The band gap and effective hole mass of crystals of space group C2/m

The table covers 12 crystals of space group C2/m. Its columns give the band gap and effective hole mass, as calculated with LDA in SIESTA 5.4.2. All structures were first relaxed with PBE. The values were then calculated on these structures. Unlike the other values, the mean atomic mass follows directly from the formula.

```json
[
  {"crystal": "Al4SiO8", "band gap (eV)": 4.4, "mean atomic mass (u)": 20.3, "hole mass (mₑ)": 7.37},
  {"crystal": "Si6GeSnO16", "band gap (eV)": 2.9, "mean atomic mass (u)": 25.7, "hole mass (mₑ)": 1.30},
  {"crystal": "Sc3Al2N5", "band gap (eV)": 0.4, "mean atomic mass (u)": 25.9, "hole mass (mₑ)": 0.42},
  {"crystal": "Sc10GaInN12", "band gap (eV)": 0.3, "mean atomic mass (u)": 33.4, "hole mass (mₑ)": 0.39},
  {"crystal": "Sc3Ga2N5", "band gap (eV)": 0.7, "mean atomic mass (u)": 34.4, "hole mass (mₑ)": 0.43},
  {"crystal": "Sc3InN4", "band gap (eV)": 0.9, "mean atomic mass (u)": 38.2, "hole mass (mₑ)": 0.55},
  {"crystal": "Li2TaNbO6", "band gap (eV)": 3.6, "mean atomic mass (u)": 38.4, "hole mass (mₑ)": 1.60},
  {"crystal": "Sc3In2N5", "band gap (eV)": 1.1, "mean atomic mass (u)": 43.5, "hole mass (mₑ)": 0.46},
  {"crystal": "Zn2CdSnO4", "band gap (eV)": 0.9, "mean atomic mass (u)": 53.2, "hole mass (mₑ)": 1.75},
  {"crystal": "CsLi2AuS2", "band gap (eV)": 2.4, "mean atomic mass (u)": 68.0, "hole mass (mₑ)": 1.53},
  {"crystal": "MnPbS2", "band gap (eV)": 0.4, "mean atomic mass (u)": 81.6, "hole mass (mₑ)": 0.31},
  {"crystal": "CsLiAu2S2", "band gap (eV)": 2.2, "mean atomic mass (u)": 99.7, "hole mass (mₑ)": 1.00}
]
```

Al4SiO8 has the largest band gap in the table (4.4 eV). The smallest belongs to Sc10GaInN12 (0.3 eV). Most crystals with a larger band gap also show a larger effective hole mass. Si6GeSnO16 goes against this tendency when set beside Zn2CdSnO4. Its band gap is larger (2.9 eV against 0.9 eV). Its effective hole mass is smaller (1.30 mₑ against 1.75 mₑ). In the series Sc3Al2N5 0.4 eV, Sc3Ga2N5 0.7 eV, Sc3In2N5 1.1 eV, one element moves down its group. The band gap rises at each step.